I calculated the distance to the site's neighbours, change in volume per atom and substitution energy of 11 ruthenium-doped crystals with MACE-MPA-0, using MACE, and the values are collected below.

```
crystal     crystal structure                      defect  mean distance to neighbours (Å)  change in volume (%)  substitution energy (eV)
NaLiNb2O6                  R3  Ru-doped, cell of 40 atoms                           1.9114                  -1.1                     6.674
Al2O3                    R-3c  Ru-doped, cell of 70 atoms                           2.0348                   1.0                     6.638
TaNbC2                  P-6m2  Ru-doped, cell of 36 atoms                           2.1345                  -0.9                     2.692
VMoN2                   P-6m2  Ru-doped, cell of 32 atoms                           2.1562                  -0.5                     1.559
Cu2ZnSnS4               I-42m  Ru-doped, cell of 40 atoms                           2.2854                  -0.5                     2.056
HfCo2Si2               I4/mmm  Ru-doped, cell of 25 atoms                           2.3137                   1.7                     0.249
Al2CoNi                P4/mmm  Ru-doped, cell of 32 atoms                           2.5114                   1.2                    -0.207
FeNi2                  I4/mmm  Ru-doped, cell of 27 atoms                           2.5372                   0.8                     0.494
Al6Sb3AsP2               Pmm2  Ru-doped, cell of 48 atoms                           2.5503                  -0.4                     1.402
Co3Mo                P6_3/mmc  Ru-doped, cell of 24 atoms                           2.5767                   1.4                     0.293
AlCu6Ir                P4/mmm  Ru-doped, cell of 32 atoms                           2.6192                  -0.1                     0.644
```

The substitution energy and the distance to the site's neighbours tend to run against each other: a higher substitution energy mostly comes with a smaller distance to the site's neighbours. An exception to this tendency: Ru-doped AlCu6Ir has a substitution energy of 0.644 eV, above the -0.207 eV of Ru-doped Al2CoNi, but its distance to the site's neighbours (2.6192 Å) is larger than that of Ru-doped Al2CoNi (2.5114 Å). I treat the defects as neutral and give their energies for exchange of atoms with the pure elements.